Calculated values of maximum zone-centre phonon frequency without LO shift and transverse speed of sound for 9 crystals that contain fluorine follow. Method: PBEsol. Program: VASP.

| crystal | max. phonon at Γ, no LO shift (cm⁻¹) | transverse speed of sound (km/s) |
|---|---|---|
| Tl2SiF6 (Fm-3m) | 704.12 | 1.00 |
| CsHgF3 (cubic perovskite) | 360.96 | 1.62 |
| KAgF4 (I4/mcm) | 587.63 | 1.68 |
| CsKF2 (P4/mmm) | 204.93 | 1.87 |
| CaTlF3 (cubic perovskite) | 420.41 | 2.10 |
| Cs2NaYF6 (Fm-3m) | 470.45 | 2.10 |
| RbCdF3 (cubic perovskite) | 418.30 | 2.24 |
| BaNaVF6 (P312) | 521.05 | 2.26 |
| BaHF (half-Heusler) | 745.74 | 2.31 |

The transverse speed of sound is highest for BaHF and lowest for Tl2SiF6, at 2.31 km/s and 1.00 km/s. The transverse speed of sound and the maximum zone-centre phonon frequency without LO shift show no clear relation in this table.